## Results for crystals of space group Pm-3m: longitudinal speed of sound, effective electron mass and Poisson's ratio

For this table we calculated the longitudinal speed of sound, effective electron mass and Poisson's ratio of 14 crystals of space group Pm-3m, using PBE as implemented in SIESTA 5.4.2.

```
crystal   longitudinal speed of sound (km/s)  electron mass (mₑ)  Poisson's ratio
KNa3I4                                   2.8               0.308             0.29
Cs3KCl4                                  3.0               0.437             0.28
K4HBr3                                   3.2               0.828             0.27
Li4I3Br                                  3.3               0.449             0.23
Cu4Br3Cl                                 3.4               0.313             0.41
CsK3Cl4                                  3.5               0.454             0.27
Li4IBr3                                  3.7               0.330             0.23
Na4Br3F                                  3.7               0.369             0.26
Ba4Se3S                                  3.8               0.376             0.25
K4H3Br                                   3.9               0.504             0.23
RbK3H4                                   3.9               0.481             0.20
Ba4SeS3                                  4.1               0.395             0.25
Na4H3F                                   5.8               0.460             0.19
Na3LiH4                                  6.5               0.648             0.16
```

Among the crystals in the table, Cu4Br3Cl has the highest Poisson's ratio at 0.41, and Na3LiH4 has the lowest at 0.16. Crystals with a higher longitudinal speed of sound tend to have a lower Poisson's ratio, though not in every case. An example that goes the other way: the longitudinal speed of sound of Na4Br3F (3.7 km/s) is higher than that of Li4I3Br (3.3 km/s), and still Na4Br3F has a higher Poisson's ratio, 0.26 compared with 0.23. A further case is Ba4SeS3 compared with Li4IBr3. Here Ba4SeS3 has the higher longitudinal speed of sound, 4.1 km/s against 3.7 km/s, and still its Poisson's ratio (0.25) is higher than that of Li4IBr3 (0.23).